Minimum direct gaps across a set of crystals that contain gallium

For 8 crystals that contain gallium, we calculated the minimum direct gaps with HSE06, running VASP 6.6.1. Here is what came out. Before these calculations, we relaxed all structures with LDA. The mean atomic mass is given by the formula of each crystal and is not an output of the calculations.

| crystal | mean atomic mass (u) | minimum direct gap (eV) |
|---|---|---|
| Sc2AlGaO6 (R3) | 28.3 | 6.33 |
| GaAlN2 (P3m1) | 31.2 | 4.41 |
| Ga4AsP3 (Amm2) | 55.8 | 2.11 |
| ScAlGa2Se6 (R3) | 68.5 | 1.65 |
| Li5GaTeN2 (P4/mmm) | 28.9 | 1.36 |
| AlGaSbAs (P3m1) | 73.3 | 1.10 |
| GaTlSe2 (I4/mcm) | 108.0 | 0.70 |
| GaInSbAs (P3m1) | 95.3 | 0.63 |

On the whole, the minimum direct gap goes down as the mean atomic mass goes up, although some crystals may not fit the trend. A case that breaks the pattern is Ga4AsP3 next to Li5GaTeN2. Its mean atomic mass is higher, 55.8 u compared with 28.9 u, and still its minimum direct gap is larger, 2.11 eV compared with 1.36 eV. The minimum direct gap ranges from 0.63 eV for GaInSbAs up to 6.33 eV for Sc2AlGaO6.